Tabulated substitution energy and maximum gap near the Fermi level for point defects in crystals that contain antimony

Each of the 10 point defects in crystals that contain antimony in the table has been treated with r2SCAN in GPAW 26.7.0, and the substitution energy and maximum gap near the Fermi level given there are the results of these calculations.

```
crystal       crystal structure                             defect  substitution energy (eV)  max. gap near the Fermi level (eV)
Ga3Sb2As                  I-4m2         Sn-doped, cell of 30 atoms                     1.125                                 0.3
B5Sb2AsP2                   R3m         Bi-doped, cell of 30 atoms                     1.305                                 0.5
ScPtSb             half-Heusler         Au-doped, cell of 24 atoms                     2.137                                 0.6
Al3Ga3Sb4As2                 Cm         Si-doped, cell of 24 atoms                     1.060                                 0.7
Al3InSb2AsP                Pmm2         Te-doped, cell of 32 atoms                     1.060                                 0.9
Al4SbAs3                   Pmm2         Bi-doped, cell of 32 atoms                     0.673                                 1.0
SrLiSb                     Pnma         Te-doped, cell of 24 atoms                     0.027                                 1.1
Bi3SbTe6                      –  Mg-doped, sheet, cell of 20 atoms                    −0.699                                 1.2
Hf4CoIr3Sb4               P-43m         Sn-doped, cell of 24 atoms                     0.804                                 1.2
AlSb                zinc blende          P-doped, cell of 32 atoms                    −0.583                                 1.5
```

The substitution energy ranges from −0.699 eV for Mg-doped Bi3SbTe6 to 2.137 eV for Au-doped ScPtSb. Crystals with a larger maximum gap near the Fermi level tend to have a lower substitution energy. A comparison of Au-doped ScPtSb with Sn-doped Ga3Sb2As runs the other way. With 0.6 eV against 0.3 eV, the maximum gap near the Fermi level of Au-doped ScPtSb is larger, while its substitution energy, 2.137 eV against 1.125 eV, is higher. Here the defects carry no charge, and the energies assume that atoms are exchanged with the pure elements.